## Calculated maximum atomic spin moment and work function for films with (100) faces

Below are maximum atomic spin moment and work function of 12 films with (100) faces. All values come from PBEsol calculations run in GPAW.

<table>
<tr><th>crystal</th><th>crystal structure</th><th>film</th><th>max. spin moment of an atom (μB)</th><th>work function (eV)</th></tr>
<tr><td>Ni2Cu3(100)</td><td>C2/m</td><td>3.6 Å</td><td>0.51</td><td>4.832</td></tr>
<tr><td>CeZnSbO(100)</td><td>P4/nmm</td><td>4.1 Å</td><td>0.83</td><td>3.598</td></tr>
<tr><td>Co2C(100)</td><td>Pnnm</td><td>4.3 Å</td><td>0.90</td><td>4.890</td></tr>
<tr><td>HfVO4(100)</td><td>P-42_1m</td><td>4.7 Å</td><td>0.90</td><td>4.695</td></tr>
<tr><td>FeCo2WP2(100)</td><td>Pmn2_1</td><td>5.4 Å</td><td>1.30</td><td>4.869</td></tr>
<tr><td>TiMnSi2(100)</td><td>Pmn2_1</td><td>3.8 Å</td><td>1.86</td><td>4.527</td></tr>
<tr><td>TaCrO4(100)</td><td>Cmmm</td><td>6.5 Å</td><td>2.40</td><td>5.016</td></tr>
<tr><td>VMnO4(100)</td><td>Cmmm</td><td>12.6 Å</td><td>2.59</td><td>6.271</td></tr>
<tr><td>TaMnGe4(100)</td><td>C2/m</td><td>4.1 Å</td><td>2.59</td><td>4.585</td></tr>
<tr><td>Y5Mn5Al3Ga2(100)</td><td>–</td><td>10 Å, Ga at the surface</td><td>2.70</td><td>3.658</td></tr>
<tr><td>FeCoNi(100)</td><td>I4mm</td><td>3.7 Å</td><td>2.80</td><td>4.450</td></tr>
<tr><td>NbFeO4(100)</td><td>Cmmm</td><td>6.5 Å</td><td>3.45</td><td>5.881</td></tr>
</table>

In this set, the maximum atomic spin moment does not follow the work function in any clear way. The work function of CeZnSbO(100) is 3.598 eV, that of Y5Mn5Al3Ga2(100) is 3.658 eV, nearly the same. The maximum atomic spin moment is 0.83 μB for CeZnSbO(100) but 2.70 μB for Y5Mn5Al3Ga2(100). NbFeO4(100) has the largest maximum atomic spin moment (3.45 μB), Ni2Cu3(100) the smallest (0.51 μB).